Table of maximum shift of a host atom and outward shift of the neighbours for point defects in crystals that contain phosphorus

This table covers 17 point defects in crystals that contain phosphorus. Their maximum shift of a host atom and outward shift of the neighbours were calculated with PET-OMat-S using UPET 0.3.1.

```
crystal,crystal structure,defect,max. shift of a host atom (Å),mean outward shift of neighbours (Å)
Ga4InSbP4,R3m,"In-on-Ga antisite (site 2 of 4), cell of 30 atoms",0.14,0.13
AlIn2AsP2,P3m1,"Al-on-P antisite (next to 1 Al and 3 In), cell of 24 atoms",0.23,0.12
K4Na2Al2As3P,Cm,"As-on-Al antisite, cell of 24 atoms",0.14,0.12
Al4GaAs4P,R3m,"Ga-on-P antisite, cell of 40 atoms",0.13,0.12
Al4Ga2PN5,P3m1,"P-on-Al antisite (site 4 of 4), cell of 36 atoms",0.54,0.10
TiCdAsP,R3m,"As-on-P antisite, +1% biaxial strain in the (0001) plane, cell of 32 atoms",0.12,0.09
Al3As2P,P3m1,"P-on-Al antisite (next to 3 As and 1 P), +1.2% biaxial strain in the (0001) plane, cell of 24 atoms",0.07,0.03
Fe3P,I-4,"P-on-Fe antisite (next to 12 Fe and 2 P), cell of 32 atoms",0.20,0.02
Ge2PBr,–,"Ge vacancy (5-fold site), sheet, cell of 31 atoms",0.23,0.00
HfP,P6_3/mmc,"P-on-Hf antisite, cell of 32 atoms",0.09,-0.04
Ni2AsP,C2/m,"Ni vacancy (next to 2 As, 2 Ni and 4 P), cell of 31 atoms",0.22,-0.06
Al2Ga3InP3N3,P31m,"P vacancy (next to 1 Al and 3 Ga), cell of 35 atoms",0.44,-0.09
Al3PN2,Imm2,"P vacancy, cell of 29 atoms",0.35,-0.13
AlGa2P3,P3m1,"P vacancy (site 4 of 6), cell of 35 atoms",0.20,-0.16
Al3InP4,P-43m,"In vacancy, cell of 31 atoms",0.16,-0.16
AlMo4P2C,P-3m1,"Mo vacancy (next to 3 P), cell of 31 atoms",0.18,-0.18
GaIn6P7,R3m,"P vacancy (site 1 of 7), cell of 41 atoms",0.21,-0.18
```

In this set, the outward shift of the neighbours does not follow the maximum shift of a host atom in any recognizable way. A mean outward shift of the neighbours of 0.07 Å holds for the 6 crystals that contain arsenic. For the remaining crystals it is -0.06 Å.